The table lists formation energy and lattice parameter a for 10 crystals of space group Pc that contain nitrogen. All values were calculated with MACE-MPA-0 in MACE.

| crystal | formation energy (eV/atom) | a (Å) |
|---|---|---|
| TaNbN2 | −0.99 | 4.10 |
| MgZnSi2N4 | −1.05 | 5.05 |
| Mg2SiGeN4 | −0.94 | 5.13 |
| Li2GeSnN2O2 | −1.12 | 5.27 |
| Cd2SiSnN4 | −0.17 | 5.59 |
| GaInAsN | −0.03 | 6.37 |
| Ta2Nb4C3N3 | −0.62 | 5.97 |
| Zn2SiGeN4 | −0.54 | 5.17 |
| AlGa2InAs2N2 | −0.30 | 6.22 |
| Mg2GeSnN4 | −0.51 | 5.40 |

Formation energy spans from −1.12 eV/atom for Li2GeSnN2O2 to −0.03 eV/atom for GaInAsN. So GaInAsN has the highest formation energy and Li2GeSnN2O2 the lowest formation energy. In most cases, the formation energy is higher when the lattice parameter a is larger. This is a tendency, not a law. Not every crystal fits. Li2GeSnN2O2 has a larger lattice parameter a than TaNbN2 (5.27 Å against 4.10 Å), but a lower formation energy (−1.12 eV/atom against −0.99 eV/atom).